So far, 9 crystals that contain titanium have been calculated with PET-OMAD-S in UPET, and their maximum zone-centre phonon frequency without LO shift and elastic constant C11 are listed in the table.

\begin{tabular}{lrr}
\hline
crystal & max. phonon at Γ, no LO shift (cm⁻¹) & C11 (GPa) \\
\hline
TiInAu2 (Heusler) & 150.02 & 139.68 \\
TiPdGe (P4/nmm) & 333.22 & 148.71 \\
TiTaAl2 (I4/mmm) & 317.36 & 169.17 \\
ScTi6V (P-6m2) & 285.92 & 169.97 \\
TiTaGe2 (R-3m) & 285.37 & 210.52 \\
Ti2N (R-3m) & 616.76 & 310.28 \\
Ti5Ru4W (P4/mmm) & 371.19 & 357.12 \\
TiWN (P4/nmm) & 551.86 & 403.42 \\
Ti2NbCN2 (P3m1) & 666.60 & 462.87 \\
\hline
\end{tabular}

For maximum zone-centre phonon frequency without LO shift, the range runs from 150.02 cm⁻¹ for TiInAu2 up to 666.60 cm⁻¹ for Ti2NbCN2. Crystals with a higher maximum zone-centre phonon frequency without LO shift mostly have a higher elastic constant C11 as well, though not in every case. The trend does not hold for TiPdGe and TiTaGe2. Although TiPdGe has the higher maximum zone-centre phonon frequency without LO shift (333.22 cm⁻¹ against 285.37 cm⁻¹), its elastic constant C11 is lower: 148.71 GPa against 210.52 GPa.